### Table of distance to the site's neighbours and change in volume per atom for point defects in crystals that contain antimony

This table gives calculated distance to the site's neighbours and change in volume per atom for 15 point defects in crystals that contain antimony. The method is PET-OMat-S+D3(BJ), and the program is UPET.

```
crystal      crystal structure                                                                defect  mean distance to neighbours (Å)  change in volume (%)
Na3Sb                 P6_3/mmc                                            Sn-doped, cell of 24 atoms                             3.26                 1.190
K3SbSe4                    R3c                                            Cl-doped, cell of 32 atoms                             3.16                -0.131
BiSbTe2Se                   Cm                                            Mg-doped, cell of 30 atoms                             2.94                -2.028
Sb2Se3                    Pnma                                            Br-doped, cell of 40 atoms                             2.93                 0.491
Sb4Te3Se3                   Pm                                                              16.7% Cl                             2.91                 0.908
GaInSb2                     P1                                            Te-doped, cell of 36 atoms                             2.85                 0.655
Sb2Te2Se                  R-3m                         25% P, +2% biaxial strain in the (0001) plane                             2.75                -5.485
Al4B2Sb3As3               P3m1                                            Te-doped, cell of 36 atoms                             2.65                 0.189
CoSb3                     Im-3                                            Ru-doped, cell of 32 atoms                             2.57                 1.138
ScSbTe2Se                  R3m                                                                 25% P                             2.56                -2.519
Al2SbAs                    R3m  Zn-doped, +1.5% biaxial strain in the (0001) plane, cell of 28 atoms                             2.55                 0.088
AlGaInSb3                 P3m1                                            As-doped, cell of 24 atoms                             2.54                -1.687
Ga2SbP                   P-4m2                                            Ge-doped, cell of 32 atoms                             2.45                 0.667
Al5SbAs2P2                Imm2                                            Si-doped, cell of 30 atoms                             2.41                 0.860
BaAl2Sb2O7                 R32                                            Ga-doped, cell of 48 atoms                             1.85                 0.635
```

Of all entries, Sn-doped Na3Sb shows the largest distance to the site's neighbours and Ga-doped BaAl2Sb2O7 the smallest distance to the site's neighbours. No clear connection between the distance to the site's neighbours and the change in volume per atom appears among these crystals. A mean distance to the site's neighbours of 2.40 Å holds for the 5 crystals that contain aluminium, against 2.84 Å for the rest.